# Computed density and volume per atom in crystals of space group Cm

This table gives calculated values of the density and volume per atom for 10 crystals of space group Cm. The calculations used GFN1-xTB as implemented in tblite. Unlike the other columns, the mean atomic mass is not calculated but taken from the formula of each crystal.

```
crystal        density (g/cm³)  mean atomic mass (u)  volume per atom (Å³)
TaSi5Ge3C3               4.994                 47.94                  15.9
Si3Ge9Sn4                4.944                 75.80                  25.5
SiGeSn                   4.707                 73.14                  25.8
Al6SbAsP4                3.061                 40.21                  21.8
Si3GeSn3                 4.581                 73.29                  26.6
GaAlP2                   3.005                 39.66                  21.9
Si7Ge2Sn3C2              4.214                 51.57                  20.3
WMo2S6                   6.049                 63.12                  17.3
AlGa7As7P                4.728                 66.90                  23.5
Al2GaInSbAsP2            4.492                 62.14                  23.0
```

Among these crystals, the volume per atom is largest for Si3GeSn3 and smallest for TaSi5Ge3C3, at 26.6 Å³ and 15.9 Å³ respectively. As a rule, the crystals with the higher mean atomic mass are also those whose volume per atom is larger. The trend does not hold everywhere. Compared with GaAlP2, WMo2S6 has a higher mean atomic mass (63.12 u against 39.66 u), but its volume per atom is smaller (17.3 Å³ against 21.9 Å³). For WMo2S6 the mean atomic mass is 63.12 u and for Al2GaInSbAsP2 it is 62.14 u, almost the same. Their volume per atom, at 17.3 Å³ and 23.0 Å³, is clearly different.